The 8 crystals of space group Cmc2_1 in the table come with their band gaps. These are rSCAN results from Quantum ESPRESSO 7.5. The crystal structures were relaxed beforehand with r2SCAN. Mean atomic masses were not calculated. They were taken from the formulas.

```
crystal   band gap (eV)  mean atomic mass (u)
ZrMo2N3           0.000                 54.19
ZrTi3Si4          0.000                 43.40
ZrW3Si4           0.000                 94.39
ZrWMoN3           0.000                 68.84
AuSi2N3           1.968                 49.19
ScNbO4            3.532                 33.64
ScTaO4            3.734                 48.32
Li2SiO3           5.957                 14.99
```

In this table, the band gap tends to drop as the mean atomic mass rises. An example against the trend: AuSi2N3 has a mean atomic mass of 49.19 u, ZrTi3Si4 one of 43.40 u. The band gap of AuSi2N3 is 1.968 eV, which is larger than 0.000 eV for ZrTi3Si4. The mean band gap is 4.408 eV for the 3 crystals that contain oxygen. It is 0.394 eV for all other entries.